A table of computed minimum direct gap, density and lattice parameter a for crystals of space group P3m1 that contain selenium

Computed values of the minimum direct gap, density and lattice parameter a are given for 14 crystals of space group P3m1 that contain selenium. We used WC within SIESTA 5.4.2. The mean atomic mass follows from the composition. It is not an output of the calculations.

```
crystal,minimum direct gap (eV),density (g/cm³),a (Å),mean atomic mass (u)
Mg2Zn2SeS3,1.999,3.320,3.971,44
Mg3TeSe2,1.703,3.449,4.350,60
Zn8Se3S5,1.563,4.703,3.854,58
Mg3HgSeS3,1.353,3.782,4.134,56
MgCdSe2,1.284,4.434,4.288,74
ZnPb3Se4,1.245,6.280,4.175,125
Mg2Zn3CdSe6,1.165,4.581,4.134,69
Be3Cd3Se5S,0.944,5.081,3.882,66
ZnCdSe2,0.775,5.436,4.157,84
MgPb2Se2S,0.726,6.897,4.130,105
Cd2SeS,0.700,5.235,4.222,84
HgPbTeSe,0.682,7.211,4.395,154
Cd8Se3S5,0.680,5.239,4.169,81
MgHgSe2,0.418,5.614,4.337,96
```

In most cases, the crystals with a higher density also have a higher mean atomic mass. The trend does not hold for Zn8Se3S5 and MgCdSe2. Zn8Se3S5 has a density of 4.703 g/cm³, which is higher than the 4.434 g/cm³ of MgCdSe2. Its mean atomic mass of 58 u is still lower than the 74 u of MgCdSe2. Although its atoms are heavier, MgCdSe2 is less dense than Zn8Se3S5. Its atoms take up more room, at 27.6 Å³ against 20.3 Å³ per atom. Density equals mean atomic mass over volume per atom. The larger volume of MgCdSe2 fully accounts for its lower density. The density spans from 3.320 g/cm³ for Mg2Zn2SeS3 to 7.211 g/cm³ for HgPbTeSe. The mean density is 6.796 g/cm³ over the 3 crystals that contain lead. It is 4.625 g/cm³ over the remaining crystals.